**Calculated volume per atom, longitudinal speed of sound and density for crystals of space group P-4m2**

For 11 crystals of space group P-4m2, the volume per atom, longitudinal speed of sound and density given below were obtained from PET-MAD-S 1.6 calculations performed in UPET. Unlike the other quantities, the mean atomic mass is obtained from the formula rather than from the calculations.

```
crystal,volume per atom (Å³),mean atomic mass (u),longitudinal speed of sound (km/s),density (g/cm³)
Cd6Te5S,33.39,112,3.243,5.57
In4Sb3P,32.43,107,3.772,5.48
In4Sb3N,28.89,105,3.737,6.03
In2AsP,27.03,84,4.316,5.15
InBSb2,25.55,92,4.129,6.00
Ga2AsP,21.50,61,5.213,4.74
In2AsN,21.29,80,4.606,6.21
BeHgS2,19.51,68,4.526,5.83
Ca3Hf3Ge2C2,19.50,82,4.999,7.03
InBAsP,18.93,58,5.547,5.08
NaHfCuN2,15.53,59,4.185,6.27
```

The longitudinal speed of sound ranges from 3.243 km/s for Cd6Te5S to 5.547 km/s for InBAsP. The data show a tendency for the mean atomic mass to be lower in crystals whose longitudinal speed of sound is higher.

Ca3Hf3Ge2C2 and NaHfCuN2 depart from this tendency. Ca3Hf3Ge2C2 has the higher longitudinal speed of sound (4.999 km/s against 4.185 km/s), yet its mean atomic mass (82 u) is higher than that of NaHfCuN2 (59 u). Separating the 4 crystals that contain arsenic from the others gives mean longitudinal speed of sound values of 4.920 km/s and 4.084 km/s, respectively. With almost equal longitudinal speed of sound, 4.129 km/s for InBSb2 and 4.185 km/s for NaHfCuN2, the two crystals still differ markedly in mean atomic mass, at 92 u and 59 u. It should be kept in mind that such calculations do not show whether every crystal listed can be made. Some have so far been described only on paper.